**Computed change in volume per atom, distance to the site's neighbours and maximum gap near the Fermi level of selected chlorine-doped crystals**

GPAW 26.7.0 calculations at the PBE+D3(BJ) level gave the change in volume per atom, distance to the site's neighbours and maximum gap near the Fermi level of 10 chlorine-doped crystals shown in the table.

```
crystal,crystal structure,defect,change in volume (%),mean distance to neighbours (Å),max. gap near the Fermi level (eV)
Y2Bi2Te3Se3,Cm,"Cl-doped, cell of 30 atoms",0.49,3.20,0.39
MoS2,P6_3/mmc,"Cl-doped, cell of 24 atoms",0.03,2.50,0.49
W3Se2S4,P3m1,"Cl-doped, cell of 36 atoms",-0.03,2.52,0.55
HfS2,CdI2 type,"Cl-doped, cell of 27 atoms",-0.16,2.67,0.98
Se,P3_121,"Cl-doped, +3% biaxial strain in the (0001) plane, cell of 27 atoms",-0.49,2.76,0.37
Mo4Se7S,P3m1,"Cl-doped, cell of 36 atoms",-0.69,2.48,0.59
BeBr2,Ibam,"Cl-doped, cell of 30 atoms",-0.73,2.03,5.35
WTeSe,P6_3mc,"Cl-doped, cell of 24 atoms",-0.88,2.50,0.61
HfSe2,CdI2 type,"Cl-doped, cell of 27 atoms",-0.93,2.69,0.40
MoTe4Br,P-1,"Cl-doped, cell of 24 atoms",-0.99,2.76,0.22
```

With 3.20 Å, Cl-doped Y2Bi2Te3Se3 has the largest distance to the site's neighbours in the table, while Cl-doped BeBr2 has the smallest, 2.03 Å. A larger distance to the site's neighbours usually goes together with a smaller maximum gap near the Fermi level in this table. The trend is broken by Cl-doped HfS2 and Cl-doped MoS2. With 2.67 Å, Cl-doped HfS2 has a larger distance to the site's neighbours than Cl-doped MoS2 with 2.50 Å, but the maximum gap near the Fermi level of Cl-doped HfS2 (0.98 eV) is larger than that of Cl-doped MoS2 (0.49 eV).